The table below gives density of states near the Fermi level and maximum atomic spin moment for 11 films with (101) faces, calculated with PBE using SIESTA.

```
crystal           crystal structure                     film  DOS within 0.2 eV of the Fermi level (states/eV per atom)  max. spin moment of an atom (μB)
Mn2Fe3Ni5(101)                    –  10 Å, Mn at the surface                                                        0.8                             3.475
Ca3Co6As4P2(101)                  –   11 Å, P at the surface                                                        0.7                             0.472
LaMn2Si2(101)                I4/mmm                   11.3 Å                                                        0.8                             2.976
NiPt(101)                    P4/mmm                   17.4 Å                                                        1.5                             0.843
FeNi2Pt(101)                      –   8 Å, Pt at the surface                                                        0.9                             2.920
FeNi(101)                    P4/mmm                    4.1 Å                                                        1.1                             2.826
CaCo2As2(101)                I4/mmm                    7.5 Å                                                        0.6                             0.001
CaFe2SbP(101)                     –   7 Å, Sb at the surface                                                        0.8                             2.310
SrFe2BiAs(101)                    –   8 Å, Bi at the surface                                                        0.9                             2.594
TlNi2SO(101)                      –    7 Å, O at the surface                                                        0.9                             0.777
Fe3Ni5Pt2(101)                    –  10 Å, Pt at the surface                                                        0.8                             2.782
```

The maximum atomic spin moment and the density of states near the Fermi level do not follow each other in any clear way here. The 6 crystals that contain iron have a mean maximum atomic spin moment of 2.818 μB. The others have a mean of 1.014 μB.